**Computed elastic constant C13 and elastic constant C44 for crystals of space group P3m1 that contain nitrogen**

The table lists elastic constant C13 and elastic constant C44 for 8 crystals of space group P3m1 that contain nitrogen, all calculated with PET-OMAD-S in UPET. Whether every crystal here can actually be made is not shown by these calculations. Some are known only on paper.

```
crystal      C13 (GPa)  C44 (GPa)
ZrNb3Mo2N6      185.51     216.89
Hf5TaCN5        193.91     197.80
ZrMoN2          204.09     180.13
TiVMoN3         237.86     157.18
GaInB2N4        110.81     102.85
Ga3InB2N6       104.34      79.42
ScGa2In3N6       93.78      46.34
Al3Ga5As5N3      55.79      37.24
```

The elastic constant C13 is highest for TiVMoN3 (237.86 GPa) and lowest for Al3Ga5As5N3 (55.79 GPa). In most cases, the elastic constant C44 is higher where the elastic constant C13 is higher. Against the trend, the elastic constant C44 of TiVMoN3 (157.18 GPa) is lower than that of ZrNb3Mo2N6 (216.89 GPa), even though the elastic constant C13 of TiVMoN3 is higher, 237.86 GPa against 185.51 GPa. Taking the 4 crystals that contain gallium as one group, their mean elastic constant C13 is 91.18 GPa, against 205.34 GPa for the rest.